Calculated net spin moment per atom and density of crystals that contain tantalum

The table lists the calculated net spin moment per atom and density of 15 crystals that contain tantalum, obtained with PBE in VASP 6.6.1.

| crystal | net moment per atom (μB) | density (g/cm³) |
|---|---|---|
| Ta2CoMo (Heusler) | 0.239 | 13.6 |
| TiTaCo (P3m1) | 0.222 | 10.5 |
| TaNbMnMo3 (R3m) | 0.311 | 10.5 |
| TaNbNi6 (P4/mmm) | 0.160 | 10.4 |
| Ta2NbVC4 (P-6m2) | 0.113 | 10.4 |
| TaAlCo4 (F-43m) | 0.115 | 10.1 |
| Ta2NbV2CrC4 (Pm) | 0.028 | 9.5 |
| TiTa2CrN4 (P3m1) | 0.223 | 8.7 |
| Ta3CrO8 (Immm) | 0.223 | 8.6 |
| EuTa2O6 (P4/mmm) | 0.756 | 8.0 |
| TiTaO4 (R-3m) | 0.166 | 8.0 |
| TiTa2NbO8 (Pmmm) | 0.058 | 7.4 |
| TaFeGe2O6 (Fm-3m) | 0.100 | 6.9 |
| Sr2TaVO6 (P4/mmm) | 0.198 | 6.5 |
| TaV3O8 (Pmmm) | 0.330 | 6.0 |

In this set, the net spin moment per atom does not follow the density in any clear way. In the table, the largest net spin moment per atom belongs to EuTa2O6 (0.756 μB) and the smallest net spin moment per atom to Ta2NbV2CrC4 (0.028 μB).